Each row is one of 16 crystals of three elements. The columns hold density, elastic constant C12, volume per atom and Young's modulus. The values come from PBE+D3(BJ) calculations run in VASP.

```
crystal          density (g/cm³)  C12 (GPa)  volume per atom (Å³)  Young's modulus (GPa)
RhAsI (P3m1)               7.694       50.1                21.923                   58.0
Bi2S2O (P4/nmm)            7.659       76.2                21.598                   82.9
TaWS4 (P-6m2)              7.543       61.0                18.089                   97.5
HfSnSe4 (P-3m1)            6.781       26.1                25.024                   55.1
CdSnO2 (I4mm)              5.943       89.7                18.380                   49.7
SnPbI6 (R3)                5.521        7.8                40.879                   14.2
GaInSe2 (P-3m1)            5.279       22.4                26.930                   40.4
Zr2Se3S (P3m1)             5.265       24.5                23.730                   65.4
SnPbBr6 (R3)               4.902       11.5                34.103                   13.9
GeSeS (P-3m1)              4.886       49.4                20.808                   52.5
CdSnS2 (R3m)               4.562       24.8                26.868                   26.1
TiMoS4 (P-6m2)             4.247       59.7                17.730                   79.6
TiPBr (P3m1)               4.239       22.7                20.728                   63.6
Al2SbAs (P-4m2)            4.026       25.6                25.846                   86.0
SiSeS (P3m1)               3.993       41.5                19.286                   76.8
Be3CS (P3m1)               2.328       94.2                10.146                   84.2
```

The elastic constant C12 ranges from 7.8 GPa for SnPbI6 to 94.2 GPa for Be3CS. The volumes per atom mostly run against the elastic constants C12. A crystal with a higher elastic constant C12 usually has a smaller volume per atom. HfSnSe4 and TiPBr are one exception to this. The elastic constant C12 of HfSnSe4 is higher (26.1 GPa against 22.7 GPa). Its volume per atom is larger (25.024 Å³ against 20.728 Å³).